Band gap, effective hole mass, mean nearest-neighbour distance and density, calculated for crystals that contain bromine

For each of 17 crystals that contain bromine, the table gives the band gap, effective hole mass, mean nearest-neighbour distance and density as calculated with PBEsol in VASP 6.6.1.

| crystal | structure | band gap (eV) | hole mass (mₑ) | mean nearest-neighbour distance (Å) | density (g/cm³) |
|---|---|---|---|---|---|
| Cs2PdBr3Cl | Amm2 | 1.5 | 3.277 | 2.70 | 3.90 |
| Cs2BrF | Heusler | 4.8 | 2.071 | 3.47 | 4.70 |
| Cs4BrCl3 | Im-3m | 4.9 | 1.082 | 3.57 | 4.26 |
| KInBrCl | P4mm | 2.4 | 1.074 | 3.25 | 3.98 |
| Cs3P2Br4Cl5 | P1 | 1.7 | 0.981 | 2.63 | 3.73 |
| Sr4H4BrCl3 | I4mm | 3.7 | 0.858 | 2.67 | 3.86 |
| Li4I3Br | Pm-3m | 4.1 | 0.815 | 2.90 | 4.16 |
| ThPbBr6 | P-31c | 3.1 | 0.607 | 2.85 | 5.30 |
| NaAgBr2 | P4/mmm | 0.8 | 0.568 | 2.88 | 5.03 |
| RbPbI2Br | Pmmm | 2.0 | 0.403 | 3.26 | 4.83 |
| TlPbI2Br | Pmmm | 0.7 | 0.313 | 3.21 | 6.08 |
| CsPbBr3 | Amm2 | 1.6 | 0.206 | 3.11 | 4.91 |
| CsLiPb2Br6 | P4/mmm | 1.5 | 0.152 | 3.15 | 4.28 |
| CsAuBr3 | I4/mmm | 0.4 | 0.137 | 2.74 | 5.75 |
| Cs4GePb3Br12 | Im-3m | 1.1 | 0.112 | 3.09 | 4.70 |
| Cs4SnPb3Br12 | Im-3m | 1.1 | 0.106 | 3.15 | 4.64 |
| Cs2SnPbI5Br | Pmmm | 0.6 | 0.065 | 3.28 | 4.69 |

The largest band gap belongs to Cs4BrCl3 and the smallest band gap to CsAuBr3. Where the band gap is larger, the effective hole mass is mostly larger too. Li4I3Br and Cs2PdBr3Cl run against this: Li4I3Br has the larger band gap (4.1 eV against 1.5 eV), yet its effective hole mass is smaller, 0.815 mₑ against 3.277 mₑ.